# The band gap, volume per atom and lattice parameter c of crystals of space group P-4m2 that contain oxygen

For 6 crystals of space group P-4m2 that contain oxygen, we calculated the band gap, volume per atom and lattice parameter c with optB88-vdW, using CP2K 2026.2, and gathered the results in the table.

| crystal | band gap (eV) | volume per atom (Å³) | c (Å) |
|---|---|---|---|
| TaAlO4 | 3.08 | 9.94 | 5.1815 |
| ScTaO4 | 2.62 | 10.60 | 5.2032 |
| ZrHfO4 | 4.25 | 11.18 | 5.2081 |
| LuTaO4 | 2.16 | 11.22 | 5.3421 |
| YTaO4 | 2.41 | 11.46 | 5.3908 |
| LaTaO4 | 2.06 | 12.67 | 5.7741 |

No crystal in the table exceeds the band gap of ZrHfO4, at 4.25 eV, and none falls below that of LaTaO4, at 2.06 eV. A larger volume per atom mostly comes with a smaller band gap. Not every crystal fits. ZrHfO4 has a volume per atom of 11.18 Å³ and TaAlO4 one of 9.94 Å³, so the volume per atom of ZrHfO4 is larger. Yet the band gap of ZrHfO4 is larger: 4.25 eV against 3.08 eV. Although the volume per atom of ZrHfO4 (11.18 Å³) is close to that of LuTaO4 (11.22 Å³), the two differ clearly in band gap: 4.25 eV for ZrHfO4, 2.16 eV for LuTaO4. Down the group, the band gap drops steadily: ScTaO4 2.62 eV, YTaO4 2.41 eV, LaTaO4 2.06 eV.